### Maximum gap near the Fermi level, defect formation energy and maximum atomic spin moment in point defects in crystals that contain nitrogen

This table covers 7 point defects in crystals that contain nitrogen. It shows maximum gap near the Fermi level, defect formation energy and maximum atomic spin moment. Each value is a rev-vdW-DF2 result from VASP.

```
crystal   crystal structure                                                                    defect  max. gap near the Fermi level (eV)  defect formation energy (eV)  max. spin moment of an atom (μB)
MnC2S2N2                P-1                                         N-on-C antisite, cell of 28 atoms                                 0.5                          0.00                               4.2
ReNCl4                   I4                                               N vacancy, cell of 23 atoms                                 0.6                          0.12                               1.0
AgNO2                  Imm2                                               O vacancy, cell of 31 atoms                                 0.5                          2.50                               0.7
AlBN2                    Cm                                               B vacancy, cell of 31 atoms                                 2.3                          7.80                               0.6
Al2GaBN4                 Pm                                              Ga vacancy, cell of 31 atoms                                 1.8                          6.32                               0.4
BN                    P-6m2  B interstitial, −3% biaxial strain in the (0001) plane, cell of 37 atoms                                 1.0                          6.01                               0.3
AlB3N4                   Pm                                 N vacancy (site 3 of 4), cell of 31 atoms                                 1.1                          4.56                               0.2
```

A mean maximum gap near the Fermi level of 1.7 eV holds for the 3 crystals that contain aluminium. The remaining crystals average 0.7 eV. In most cases, the defect formation energy is higher when the maximum gap near the Fermi level is larger. This is a tendency, not a law. Take the N vacancy in ReNCl4 and the O vacancy in AgNO2. The N vacancy in ReNCl4 has the larger maximum gap near the Fermi level, 0.6 eV against 0.5 eV. But its defect formation energy is lower, 0.12 eV against 2.50 eV. Two points about the defects. They are neutral, and their energies assume atoms are exchanged with the pure elements.